This table gives calculated values of maximum atomic spin moments for 9 crystals that contain iron. The calculations were done with PBE+rVV10L in VASP 6.6.1. A separate method, PBEsol, was used to relax the crystal structures before these calculations were run. The mean atomic mass in the table is not a result of the calculations. It follows directly from the chemical formula.

| crystal | mean atomic mass (u) | max. spin moment of an atom (μB) |
|---|---|---|
| TaFeGe (P-62m) | 103.14 | 0.1 |
| Y3FeCu (P6_3/m) | 77.22 | 0.8 |
| Y6FeCu3 (P-6) | 77.99 | 1.7 |
| CrFeGe (P-62m) | 60.16 | 1.9 |
| LaFeO3 (cubic perovskite) | 48.55 | 2.4 |
| LaFeO3 (R-3c) | 48.55 | 2.6 |
| Mn3Zn4Fe (P4/mmm) | 60.27 | 2.8 |
| NbFeO4 (Cmmm) | 35.46 | 3.9 |
| K3FeF6 (Fm-3m) | 28.71 | 4.2 |

The maximum atomic spin moment ranges from 0.1 μB for TaFeGe up to 4.2 μB for K3FeF6. In most cases, a crystal whose mean atomic mass is higher has a smaller maximum atomic spin moment. Compared with LaFeO3 (cubic perovskite), Mn3Zn4Fe has the higher mean atomic mass (60.27 u against 48.55 u), yet its maximum atomic spin moment of 2.8 μB is larger than the 2.4 μB of LaFeO3 (cubic perovskite).